Calculated values of mean nearest-neighbour distance and density: crystals of two elements

Listed here are 10 crystals of two elements together with their mean nearest-neighbour distance and density, as calculated in GPAW 26.7.0 at the rSCAN level. The mean atomic mass column is derived from the formula, not from the calculations.

```
crystal    structure  mean atomic mass (u)  mean nearest-neighbour distance (Å)  density (g/cm³)
TiO2        P4_2/mnm                 26.62                               1.9495            4.248
WS3        ReO3 type                 70.00                               2.3311            4.589
ScC        rock salt                 28.48                               2.3355            3.713
TiS        NiAs type                 39.96                               2.4729            4.492
NbAs          I4_1md                 83.91                               2.6199            7.963
GeSn     zinc blende                 95.67                               2.6507            5.540
ScRu       CsCl type                 73.01                               2.7652            7.449
MgAg       CsCl type                 66.09                               2.8642            6.067
SnSb       NiAs type                120.23                               3.0857            6.817
YBi        rock salt                148.94                               3.1620            7.823
```

The mean nearest-neighbour distance is largest for YBi, at 3.1620 Å, and smallest for TiO2, at 1.9495 Å. As a rule, though not always, a larger mean nearest-neighbour distance comes with a higher mean atomic mass. Compare MgAg and NbAs: the mean nearest-neighbour distance is larger for MgAg (2.8642 Å as opposed to 2.6199 Å), yet the mean atomic mass of MgAg is lower, at 66.09 u against 83.91 u. The same departure is seen for TiS relative to WS3, where TiS has the larger mean nearest-neighbour distance (2.4729 Å against 2.3311 Å) and yet a mean atomic mass that is lower (39.96 u versus 70.00 u).